The table lists the volume per atom, band gap and formation energy of 17 crystals of 5 elements, calculated with PBEsol in VASP 6.6.1. Unlike the other columns, the mean atomic mass is fixed by the formula alone.

```
crystal         structure  volume per atom (Å³)  band gap (eV)  mean atomic mass (u)  formation energy (eV/atom)
AgAuHg2Te2I2       Pmc2_1                 32.54           0.58                   152                       -0.20
In6NiCu2Ag3Au3         R3                 18.92           0.00                   119                       -0.06
In8CdHgSb8Se2          Cm                 33.58           0.00                   118                       -0.12
ZrCdAu6SeS5            P1                 23.26           0.47                   116                       -0.28
MgCd6Hg5Te6S6        P31m                 29.44           0.00                   111                       -0.35
CdAg2PbTeS3            Cm                 26.49           0.00                    95                       -0.18
Ga4In4TeSe6S         Amm2                 24.79           0.00                    86                       -0.44
Ni8Cu2Ag2Sn3Sb     I4/mmm                 13.48           0.00                    81                       -0.13
BaAg2GeSeS3            Cm                 23.51           0.32                    75                       -0.77
Ca3Ag3SbAsP           P-6                 21.22           0.00                    75                       -0.76
NaLiLa2Hf4O12          P1                 12.87           3.76                    61                       -3.39
Y3AlGaIn3N8          C222                 12.46           0.71                    51                       -0.74
NaTiSnBiO6             R3                 12.24           2.28                    49                       -2.07
NaLiHfMoO6             R3                 11.45           2.24                    40                       -2.53
YSc4AlIn2N8          C2/m                 11.64           1.07                    40                       -1.31
Ca6Ti2ZnCoO12         R32                 11.76           0.00                    30                       -2.76
MgZnSiGeO6             Cc                 11.16           3.16                    29                       -2.28
```

- Most crystals with a higher mean atomic mass also show a higher formation energy.
- One exception is NaLiLa2Hf4O12 against YSc4AlIn2N8: NaLiLa2Hf4O12 has the higher mean atomic mass (61 u against 40 u), yet its formation energy is lower (-3.39 eV/atom against -1.31 eV/atom).
- The 5 crystals that contain oxygen have a mean formation energy of -2.61 eV/atom. The others average -0.45 eV/atom.
- In6NiCu2Ag3Au3 has the highest formation energy in the table, -0.06 eV/atom, and NaLiLa2Hf4O12 the lowest, -3.39 eV/atom.